Crystals that contain niobium: bulk modulus, density, mean nearest-neighbour distance and transverse speed of sound

Here are 10 crystals that contain niobium. The columns show bulk modulus, density, mean nearest-neighbour distance and transverse speed of sound. These are calculated values. The method is optB88-vdW, and the program is CP2K.

| crystal | bulk modulus (GPa) | density (g/cm³) | mean nearest-neighbour distance (Å) | transverse speed of sound (km/s) |
|---|---|---|---|---|
| NbMoN2 (P-6m2) | 324.3 | 8.39 | 2.2136 | 4.7 |
| TaNbC2 (P4/mmm) | 311.2 | 10.94 | 2.2382 | 4.3 |
| NbN (NiAs type) | 308.7 | 8.24 | 2.2189 | 4.6 |
| NbN (rock salt) | 306.4 | 8.09 | 2.2221 | 4.0 |
| NbC (rock salt) | 297.6 | 7.61 | 2.2539 | 5.1 |
| NbP (I4_1md) | 183.3 | 6.35 | 2.5522 | 4.1 |
| TaNb (CsCl type) | 182.3 | 12.56 | 2.8649 | 1.8 |
| NbAs (I4_1md) | 155.7 | 7.73 | 2.6437 | 3.2 |
| NbZn3 (Cu3Au type) | 120.6 | 7.79 | 2.7933 | 3.0 |
| KNbCl6 (F-43m) | 15.3 | 2.46 | 2.5095 | 1.6 |

Among these crystals, NbC has the highest transverse speed of sound. KNbCl6 has the lowest one. The bulk modulus tends to follow the transverse speed of sound. Crystals whose transverse speed of sound is higher mostly have a bulk modulus that is higher. Not every pair fits. NbC has the higher transverse speed of sound, 5.1 km/s compared with 4.3 km/s for TaNbC2. Its bulk modulus, 297.6 GPa, is lower than the 311.2 GPa of TaNbC2.